### Calculated band gap and electron affinity of films with (010) faces that contain arsenic

The following table gives band gap and electron affinity for 10 films with (010) faces that contain arsenic. The values were obtained from PBEsol calculations performed with VASP.

```
crystal            crystal structure                     film  band gap (eV)  electron affinity (eV)
In4SbAsP2(010)                    Cm                    6.4 Å           0.36                    4.60
Al2GaBSb2As2(010)                 Cm                    8.0 Å           0.76                    4.35
Al2GaAsP2(010)                     –  12 Å, As at the surface           1.00                    4.29
Ga3Sb2As(010)                   Imm2                   12.7 Å           0.30                    4.26
GaInAsP(010)                      Pm                   14.2 Å           0.95                    4.09
CdAs(010)                          –   8 Å, As at the surface           0.66                    3.96
AlBAsN(010)                       Cm                    5.3 Å           1.35                    3.91
AlGa2Sb2As(010)                 Imm2                    4.2 Å           1.04                    3.90
Ga3InAs4(010)                     Cm                    8.2 Å           1.32                    3.84
AlGa2AsP2(010)                    Cm                    3.9 Å           1.79                    3.80
```

In general, the band gap is smaller where the electron affinity is larger, although the trend is not strict. The tendency does not hold for Al2GaAsP2(010) compared with CdAs(010). Although the electron affinity of Al2GaAsP2(010) is larger, 4.29 eV as opposed to 3.96 eV, its band gap of 1.00 eV is larger than the 0.66 eV of CdAs(010). Al2GaAsP2(010) and Ga3Sb2As(010) have nearly the same electron affinity (4.29 eV and 4.26 eV) but clearly different values of band gap (1.00 eV and 0.30 eV).